For 14 crystals of two elements, the table gives the Fermi velocity and maximum zone-centre phonon frequency without LO shift as PBE+D3 calculations in CP2K 2026.2 yield them.

```
crystal               mean Fermi velocity (×10⁵ m/s)  max. phonon at Γ, no LO shift (cm⁻¹)
SrTl (CsCl type)                                7.90                                    85
SrHg (CsCl type)                                6.34                                    85
LaAg (CsCl type)                                4.36                                    93
AgSb (WC type)                                 11.55                                   130
Ga2Au (antifluorite)                           11.11                                   153
InAg (WC type)                                 11.83                                   155
LaSe (rock salt)                                8.30                                   183
InSe (P6_3/mmc)                                 5.96                                   224
LaS (rock salt)                                 8.52                                   262
BaLi2 (P6/mmm)                                  4.67                                   266
Li3Cd (Fm-3m)                                   8.12                                   365
Li3Ag (Fm-3m)                                   7.82                                   387
Li3Ga (Fm-3m)                                   8.38                                   404
Li3Au (Fm-3m)                                   7.69                                   416
```

The Fermi velocity and the maximum zone-centre phonon frequency without LO shift show no clear relation in this table. Of the crystals in the table, 5 contain lithium. Their mean maximum zone-centre phonon frequency without LO shift is 368 cm⁻¹, against 152 cm⁻¹ for the remainder.